Table of surface energy and band gap for films with (11-20) faces

This table gives surface energy and band gap for 17 films with (11-20) faces. Calculations done in the unnamed plane-wave code at the r2SCAN level.

```
crystal	crystal structure	film	surface energy (J/m²)	band gap (eV)
TiSe(11-20)	NiAs type	8.4 Å	1.00	0.0
HfWN2(11-20)	P-6m2	5.8 Å	2.68	0.0
TiNb3C2N2(11-20)	P-6m2	7.6 Å	3.06	0.0
CoNiAs2(11-20)	P-3m1	7.2 Å	1.16	0.0
NbN(11-20)	WC type	7.4 Å	3.18	0.0
Ag(11-20)	P6_3/mmc	8.6 Å	1.02	0.0
SrAlGe(11-20)	P-6m2	6.4 Å	0.89	0.0
Si9Pb(11-20)	R3m	7.9 Å	1.33	0.0
NiBi(11-20)	NiAs type	6.2 Å	0.90	0.0
SiC2(11-20)	P3m1	8.8 Å	2.32	0.1
CoAgO2(11-20)	R-3m	5.7 Å	1.64	0.6
NaCrS2(11-20)	R-3m	7.1 Å	0.92	0.6
GaInBiAs(11-20)	R3m	8.8 Å	0.45	0.8
GaInSb2(11-20)	R3m	4.5 Å	0.39	1.3
MgZnHgTe3(11-20)	P3m1	6.7 Å	0.28	1.9
ZnSe(11-20)	R3m	6.0 Å	0.43	2.6
Li2ClF(11-20)	P3m1	10.7 Å	-0.01	6.3
```

NbN(11-20) has the highest surface energy in the table, 3.18 J/m². Li2ClF(11-20) has the lowest, −0.01 J/m². Trend: higher surface energy, smaller band gap. It holds for most rows, not all. Compare CoAgO2(11-20) and SrAlGe(11-20). CoAgO2(11-20) has the higher surface energy, 1.64 J/m² against 0.89 J/m². But its band gap is larger, 0.6 eV against 0.0 eV. 3 crystals contain nitrogen. Their mean surface energy is 2.97 J/m². The others average 0.91 J/m².